Surface energy and mean nearest-neighbour distance for a set of films that contain sulfur

We calculated the surface energy and mean nearest-neighbour distance for 15 films that contain sulfur and collected the results in the table below. The method was PBE, and the program was CP2K.

```
crystal,crystal structure,film,surface energy (J/m²),mean nearest-neighbour distance (Å)
ZrSiS(100),P4/nmm,16.0 Å,1.61,2.58
NbPS(001),Immm,11.9 Å,1.24,2.47
Al2CS(11-20),R3m,6.9 Å,1.21,2.00
CoSbS(100),Pmn2_1,5.5 Å,1.05,2.24
CoMo2S4(010),C2/m,8.0 Å,0.93,2.28
PtSnS(001),P2_13,12.2 Å,0.92,2.48
Ru2Sb2TeS(100),P2_1,11.9 Å,0.92,2.49
AlCuS2(110),I-42d,7.5 Å,0.51,2.24
PbS(110),rock salt,10.6 Å,0.50,2.89
CdZnS2(11-20),R3m,6.0 Å,0.37,2.36
TiNbS4(100),Cmmm,12.5 Å,0.35,2.38
AgGaS2(110),I-42d,8.2 Å,0.35,2.33
Cd2SeS(11-20),R3m,6.4 Å,0.33,2.55
NiS2(001),Pa-3,5.5 Å,0.25,2.18
SnS(010),Pnma,4.0 Å,0.25,2.58
```

- The largest mean nearest-neighbour distance in the table belonged to PbS(110), with 2.89 Å, and the smallest to Al2CS(11-20), with 2.00 Å.
- We looked for a trend between the mean nearest-neighbour distance and the surface energy and did not find one in this table.
- The mean nearest-neighbour distance alone did not fix the surface energy. For example, ZrSiS(100) (2.58 Å) and Cd2SeS(11-20) (2.55 Å) were very close in mean nearest-neighbour distance, but their surface energy values, 1.61 J/m² and 0.33 J/m², were clearly apart.